Selected crystals of two elements: calculated formation energy, maximum atomic spin moment and volume per atom

Values of formation energy, maximum atomic spin moment and volume per atom are given for 6 crystals of two elements. They were obtained from PBEsol calculations run in the unnamed plane-wave code. The mean atomic mass is fixed by the formula and does not depend on the calculations.

| crystal | structure | formation energy (eV/atom) | max. spin moment of an atom (μB) | mean atomic mass (u) | volume per atom (Å³) |
|---|---|---|---|---|---|
| SmGd | NiAs type | 0.0077 | 7.4 | 153.81 | 32.544 |
| Mn3O4 | Fd-3m | -1.5595 | 3.5 | 32.69 | 9.857 |
| FeF2 | P4_2/mnm | -1.8178 | 3.3 | 31.28 | 11.842 |
| FeAu7 | Fm-3m | 0.1233 | 3.1 | 179.33 | 16.567 |
| MnFe3 | Pmma | 0.0484 | 2.2 | 55.62 | 10.764 |
| AlRu3 | Fm-3m | -0.0082 | 0.8 | 82.55 | 13.598 |

Extremes of volume per atom: maximum 32.544 Å³ (SmGd), minimum 9.857 Å³ (Mn3O4). A higher mean atomic mass mostly goes with a larger volume per atom in these crystals. A deviation: Mn3O4 has mean atomic mass 32.69 u and volume per atom 9.857 Å³, while FeF2 has mean atomic mass 31.28 u and volume per atom 11.842 Å³. Although the mean atomic mass of Mn3O4 is higher, its volume per atom is smaller.